Collected here are 12 point defects in crystals that contain oxygen together with their change in volume per atom, distance to the site's neighbours and maximum gap near the Fermi level, as calculated in VASP 6.6.1 with LDA.

```
crystal    crystal structure                      defect  change in volume (%)  mean distance to neighbours (Å)  max. gap near the Fermi level (eV)
SrCaO2                  R-3m   N-doped, cell of 28 atoms                  0.76                            2.492                                 2.3
FeH2SO5                 C2/c   F-doped, cell of 36 atoms                 -4.12                            1.260                                 0.4
ScInCu2O4              P-3m1  Zr-doped, cell of 32 atoms                  1.78                            2.106                                 1.1
LiAsO3                   R-3                    12.5% Zn                  2.51                            1.991                                 3.3
CsAlO2                 Fd-3m   N-doped, cell of 32 atoms                  0.93                            1.821                                 3.7
SrRuP2O8                C2/m                     12.5% N                  1.31                            1.650                                 0.9
Ba2ZrSnO6             P4/mmm                      25% In                 -1.83                            2.898                                 1.4
ZrGeO4                 I-4m2  Sc-doped, cell of 30 atoms                 -0.73                            2.074                                 3.2
ScZnAlO4                 R3m  In-doped, cell of 28 atoms                  1.16                            2.158                                 2.8
HfSiO4              I4_1/amd  Bi-doped, cell of 36 atoms                  2.39                            2.271                                 3.2
MgZn4CdO6               P3m1   S-doped, cell of 36 atoms                  3.13                            2.269                                 0.6
SnO2                I4_1/amd  Ti-doped, cell of 30 atoms                 -1.56                            1.963                                 2.1
```

The change in volume per atom ranges from -4.12 % for F-doped FeH2SO5 up to 3.13 % for S-doped MgZn4CdO6. Sorting the crystals by distance to the site's neighbours leaves their change in volume per atom without any recognisable pattern. Although the distance to the site's neighbours of LiAsO3 with 12.5% Zn (1.991 Å) is close to that of Ti-doped SnO2 (1.963 Å), their changes in volume per atom differ clearly: 2.51 % against -1.56 %.